Below are the maximum zone-centre phonon frequency without LO shift and Grüneisen parameter of 15 crystals that contain indium. They were calculated with UPET, using PET-OMAD-S.

| crystal | max. phonon at Γ, no LO shift (cm⁻¹) | Grüneisen parameter at 300 K |
|---|---|---|
| InF3 (R-3c) | 585.43 | 0.640 |
| In4AsP3 (P-4m2) | 319.46 | 0.583 |
| GaIn2P3 (P3m1) | 350.14 | 0.482 |
| InAlN2 (P3m1) | 701.67 | 0.647 |
| Ga2InSb3 (I-4m2) | 206.17 | 0.645 |
| InBO3 (R-3c) | 1212.26 | 0.804 |
| Al2GaInP4 (P-42m) | 416.79 | 0.481 |
| HfInPd2 (Heusler) | 154.63 | 2.567 |
| AlIn2Sb3 (P3m1) | 307.11 | 0.944 |
| Al3InN4 (Pm) | 766.23 | 0.851 |
| InSb (wurtzite) | 173.78 | −0.120 |
| Li2InRh (F-43m) | 387.75 | 1.403 |
| AlIn3Sb4 (I-42m) | 293.81 | 0.652 |
| InP (wurtzite) | 320.62 | 0.612 |
| In2AsP (P3m1) | 297.00 | 0.651 |

No clear relation between maximum zone-centre phonon frequency without LO shift and Grüneisen parameter was seen in this table. HfInPd2 had the largest Grüneisen parameter in the table (2.567), and InSb had the smallest Grüneisen parameter (-0.120).